Calculated formation energy and mean nearest-neighbour distance of crystals of space group I-4m2

Using PBE in the unnamed plane-wave code, we calculated the formation energy and mean nearest-neighbour distance of 12 crystals of space group I-4m2, and the results are collected in the table below. Mean atomic masses come straight from the formulae rather than from the calculations.

```
crystal     formation energy (eV/atom)  mean nearest-neighbour distance (Å)  mean atomic mass (u)
KGaF4                           -2.665                               1.9770                  30.8
LaTa2CuO7                       -2.620                               2.0339                  61.5
Sc2AsPO8                        -2.544                               1.7223                  27.0
Al3Ga2P5                        -0.553                               2.3832                  37.5
GaIn5Pt3                        -0.469                               2.7561                 136.6
CaCdCoAs2                       -0.271                               2.7399                  72.3
GaIn4As2P3                      -0.256                               2.5621                  77.2
In2GeTe2S2                      -0.171                               2.6813                  88.8
FePdB2                          -0.145                               1.9996                  46.0
SnBi2Te4                        -0.141                               3.1498                 149.6
RuMoN                            0.081                               2.0584                  70.3
Tl5BiSb4                         0.150                               2.9544                 171.8
```

The mean atomic mass and the mean nearest-neighbour distance move together for most of these crystals, a higher mean atomic mass generally coming with a larger mean nearest-neighbour distance. One pair that breaks the pattern is LaTa2CuO7 and Al3Ga2P5. Although LaTa2CuO7 has a higher mean atomic mass (61.5 u, compared with 37.5 u for Al3Ga2P5), its mean nearest-neighbour distance is smaller (2.0339 Å, compared with 2.3832 Å).